Computed values for crystals that contain arsenic: transverse speed of sound, mean nearest-neighbour distance and shear modulus

Calculations with GFN1-xTB in tblite give the transverse speed of sound, mean nearest-neighbour distance and shear modulus for each of the 11 crystals that contain arsenic in the table.

```json
[
  {"crystal": "AlIn2As2P5", "structure": "R3m", "transverse speed of sound (km/s)": 2.015, "mean nearest-neighbour distance (Å)": 2.37, "shear modulus (GPa)": 17.24},
  {"crystal": "In7As2P5", "structure": "C2", "transverse speed of sound (km/s)": 2.074, "mean nearest-neighbour distance (Å)": 2.59, "shear modulus (GPa)": 20.97},
  {"crystal": "AlGa3TlAs5", "structure": "R3m", "transverse speed of sound (km/s)": 2.061, "mean nearest-neighbour distance (Å)": 2.50, "shear modulus (GPa)": 22.62},
  {"crystal": "AlGa4As5", "structure": "R3m", "transverse speed of sound (km/s)": 2.474, "mean nearest-neighbour distance (Å)": 2.47, "shear modulus (GPa)": 29.13},
  {"crystal": "Al4As3P", "structure": "Pmm2", "transverse speed of sound (km/s)": 2.950, "mean nearest-neighbour distance (Å)": 2.39, "shear modulus (GPa)": 30.50},
  {"crystal": "Al8As5P3", "structure": "Amm2", "transverse speed of sound (km/s)": 3.108, "mean nearest-neighbour distance (Å)": 2.39, "shear modulus (GPa)": 31.86},
  {"crystal": "Ga5As4N", "structure": "Imm2", "transverse speed of sound (km/s)": 2.515, "mean nearest-neighbour distance (Å)": 2.32, "shear modulus (GPa)": 32.63},
  {"crystal": "Al2AsP", "structure": "Pmmm", "transverse speed of sound (km/s)": 2.916, "mean nearest-neighbour distance (Å)": 2.53, "shear modulus (GPa)": 33.55},
  {"crystal": "Al3Ga3AsP5", "structure": "Pmm2", "transverse speed of sound (km/s)": 3.218, "mean nearest-neighbour distance (Å)": 2.41, "shear modulus (GPa)": 33.82},
  {"crystal": "Al3BAsP3", "structure": "Pmm2", "transverse speed of sound (km/s)": 3.637, "mean nearest-neighbour distance (Å)": 2.28, "shear modulus (GPa)": 37.51},
  {"crystal": "In4AsP3", "structure": "R-3m", "transverse speed of sound (km/s)": 2.653, "mean nearest-neighbour distance (Å)": 2.69, "shear modulus (GPa)": 46.17}
]
```

The transverse speed of sound ranges from 2.015 km/s for AlIn2As2P5 to 3.637 km/s for Al3BAsP3. On the whole, the shear modulus and the transverse speed of sound rise together: where the shear modulus is higher, the transverse speed of sound is mostly higher too. An exception can be seen in In4AsP3 and Al8As5P3. With a shear modulus of 46.17 GPa against 31.86 GPa, In4AsP3 has the higher shear modulus, and still its transverse speed of sound is lower: 2.653 km/s against 3.108 km/s for Al8As5P3. The tendency is broken once more by Ga5As4N and Al4As3P. For Ga5As4N we find a shear modulus of 32.63 GPa, and for Al4As3P one of 30.50 GPa, so Ga5As4N has the higher shear modulus. Its transverse speed of sound, however, is 2.515 km/s and therefore lower than the 2.950 km/s found for Al4As3P. The 3 crystals that contain indium have a mean transverse speed of sound of 2.247 km/s. For the others, the mean is 2.860 km/s.